**Table of mean nearest-neighbour distance and density for crystals that contain magnesium**

Below are 16 crystals that contain magnesium with their mean nearest-neighbour distance and density. The values come from MACE-MPA-0 calculations run in MACE. The mean atomic mass is given for reference. It is derived from the formula, not computed.

| crystal | mean atomic mass (u) | mean nearest-neighbour distance (Å) | density (g/cm³) |
|---|---|---|---|
| MgPb4Se4S (I4mm) | 120 | 2.86 | 7.07 |
| Mg5HgTe6 (P3m1) | 91 | 2.82 | 4.30 |
| MgZnCd2Se4 (Pm) | 79 | 2.58 | 4.71 |
| Mg3Sb2 (P-3m1) | 63 | 2.91 | 3.90 |
| Mg2Cd2SeS3 (Amm2) | 56 | 2.52 | 3.63 |
| Mg3Ru2 (P4_132) | 55 | 2.73 | 5.41 |
| Sr2Mg3As2O2 (I4/mmm) | 48 | 2.46 | 4.27 |
| Mg4As2Se (P-6m2) | 47 | 2.55 | 2.78 |
| Mg4TeS3 (Pm) | 40 | 2.52 | 2.58 |
| Sr2MgMoO6 (Fm-3m) | 39 | 2.13 | 5.07 |
| Mg3ZnCd2O6 (Pm) | 38 | 2.03 | 4.63 |
| Mg4ReN4 (P-43m) | 38 | 2.07 | 4.93 |
| MgZnGa4O8 (F-43m) | 35 | 2.00 | 5.46 |
| MgCu2O4 (spinel) | 31 | 2.00 | 4.79 |
| SrMgH4 (P4/mmm) | 19 | 2.24 | 2.56 |
| Na2MgC2O6 (R-3) | 17 | 1.57 | 2.61 |

The mean nearest-neighbour distance is largest for Mg3Sb2, at 2.91 Å, and smallest for Na2MgC2O6, at 1.57 Å. There is a broad trend in the table. A higher mean atomic mass tends to go with a larger mean nearest-neighbour distance, though not in every case. Not every crystal fits. Mg3ZnCd2O6 has the higher mean atomic mass (38 u, against 19 u for SrMgH4) but the smaller mean nearest-neighbour distance (2.03 Å, against 2.24 Å).